# Calculated maximum shift of a host atom and outward shift of the neighbours for point defects in crystals that contain cobalt

This table covers 8 point defects in crystals that contain cobalt and gives maximum shift of a host atom and outward shift of the neighbours for each. The values come from MACE-MPA-0 calculations run in MACE.

```
crystal   crystal structure                                                                        defect  max. shift of a host atom (Å)  mean outward shift of neighbours (Å)
Hf3NbCo8                R3m            Co-on-Hf antisite (next to 12 Co, 3 Hf and 1 Nb), cell of 36 atoms                           0.32                                −0.059
CoNiSi4                R-3m                                           Si-on-Co antisite, cell of 24 atoms                           0.13                                 0.111
CrCo3Si4                 R3                                                  Co vacancy, cell of 31 atoms                           0.12                                −0.031
Th2Co17                R-3m                                                  Th vacancy, cell of 37 atoms                           0.09                                −0.028
Al2CoAg              P4/mmm  Co-on-Ag antisite, −2.4% biaxial strain in the (001) plane, cell of 32 atoms                           0.08                                −0.059
TaCo2Rh              P4/mmm                                                  Rh vacancy, cell of 31 atoms                           0.07                                −0.038
Co3NiSi8               Cmmm                                   Si vacancy (next to 4 Co), cell of 23 atoms                           0.06                                 0.057
Co3Ir                 P-6m2                                  Co vacancy (next to 12 Co), cell of 35 atoms                           0.04                                −0.010
```

Across these rows, outward shift of the neighbours and maximum shift of a host atom vary without a clear pattern. The mean outward shift of the neighbours is 0.046 Å for the 3 crystals that contain silicon, and −0.039 Å for the rest.